# Calculated formation energy, elastic constant C12 and Poisson's ratio of crystals that contain zinc

Calculations with UPET 0.3.1 at the PET-OMAD-S level yielded the formation energy, elastic constant C12 and Poisson's ratio reported below for 6 crystals that contain zinc.

```
crystal           formation energy (eV/atom)  C12 (GPa)  Poisson's ratio
Zn2CuAg (P4/mmm)                      -0.089        101             0.38
MgZnCdTe3 (P3m1)                      -0.519         30             0.34
ZnSiSb2 (P3m1)                         0.116         53             0.33
Zn5Te3Se2 (R3m)                       -0.486         36             0.30
ZnInAsTe (R3m)                        -0.292         34             0.30
Zn2BeSe3 (I-4m2)                      -0.698         28             0.29
```

- The formation energy ranges from -0.698 eV/atom for Zn2BeSe3 to 0.116 eV/atom for ZnSiSb2.
- In general, a higher elastic constant C12 goes along with a higher formation energy in this set.
- Not all pairs follow the trend. For Zn2CuAg, the elastic constant C12 is higher than for ZnSiSb2 (101 GPa against 53 GPa), while the formation energy of Zn2CuAg (-0.089 eV/atom) is lower than that of ZnSiSb2 (0.116 eV/atom).